Here are 8 crystals that contain boron with their minimum direct gap, minimum optical phonon frequency and maximum zone-centre phonon frequency without LO shift. Every value was computed with PBE, and the runs were done in VASP 6.6.1.

\begin{tabular}{lrrr}
\hline
crystal & minimum direct gap (eV) & min. optical phonon at Γ (cm⁻¹) & max. phonon at Γ, no LO shift (cm⁻¹) \\
\hline
B4P3N (P-43m) & 0.60 & 333 & 861.6 \\
Al2B3PN4 (Imm2) & 1.05 & 209 & 994.9 \\
Al2B3P5 (C2) & 1.66 & 205 & 692.7 \\
GaB3P4 (P-43m) & 0.40 & 181 & 698.4 \\
Al3BAs4 (P-43m) & 1.10 & 104 & 509.2 \\
NaBe2BO3F2 (R32) & 5.65 & -61 & 1286.5 \\
Al5BN6 (R32) & 3.54 & -277 & 978.2 \\
Al7BN8 (Pm) & 3.92 & -283 & 937.2 \\
\hline
\end{tabular}

- On the whole, the minimum optical phonon frequency and the minimum direct gap run against each other: where the minimum optical phonon frequency is higher, the minimum direct gap tends to be smaller.
- Not every crystal fits, though. Al2B3PN4 has a minimum optical phonon frequency of 209 cm⁻¹ against 181 cm⁻¹ for GaB3P4, but its minimum direct gap, at 1.05 eV, is larger than the 0.40 eV of GaB3P4.
- Splitting the table helps here: crystals that contain phosphorus (4 of them) average 0.93 eV in minimum direct gap, the remaining ones 3.55 eV.
- The largest minimum direct gap belongs to NaBe2BO3F2 and the smallest minimum direct gap to GaB3P4, with 5.65 eV and 0.40 eV respectively.

Negative values in this table of phonon frequencies are imaginary frequencies, listed with a minus sign by convention. Where they appear, the structure is not stable as given.